## Exercise: maximum atomic spin moment and maximum gap near the Fermi level of point defects in crystals that contain tellurium

Each row of the table is one of 12 point defects in crystals that contain tellurium. The columns give maximum atomic spin moment and maximum gap near the Fermi level, calculated with r2SCAN and the program GPAW.

| crystal | crystal structure | defect | max. spin moment of an atom (μB) | max. gap near the Fermi level (eV) |
|---|---|---|---|---|
| WTe2 | – | 12.5% Sb, sheet | 0.132 | 0.5 |
| AlGaTeS2 | Imm2 | I-doped, cell of 30 atoms | 0.134 | 1.7 |
| As2Te3 | – | Te-on-As antisite, sheet, cell of 30 atoms | 0.233 | 0.7 |
| Mg2TeSe | Pmn2_1 | Sb-doped, cell of 32 atoms | 0.251 | 1.5 |
| Mg4Te3Se | P-4m2 | P-doped, cell of 32 atoms | 0.260 | 2.0 |
| Cs2TeCl6 | Fm-3m | Cl vacancy, cell of 35 atoms | 0.309 | 1.0 |
| Rb2TeBr6 | Fm-3m | Br interstitial, cell of 37 atoms | 0.360 | 0.4 |
| Rb2TeSe4 | C2/m | 25% Nb | 0.716 | 0.4 |
| ZnTe | zinc blende | Rh-doped, cell of 32 atoms | 1.568 | 0.7 |
| HgTe | P3_221 | V-doped, cell of 24 atoms | 2.481 | 0.7 |
| MnBi2Te4 | – | 12.5% Sn, sheet | 4.272 | 0.5 |
| Mg3Te2Se | I-4m2 | 16.7% Mn | 4.311 | 2.4 |

We look for a trend between the maximum atomic spin moment and the maximum gap near the Fermi level. This table shows none. Compare WTe2 with 12.5% Sb and I-doped AlGaTeS2. Their maximum atomic spin moments are nearly equal, 0.132 μB and 0.134 μB. Their maximum gaps near the Fermi level differ clearly, 0.5 eV against 1.7 eV.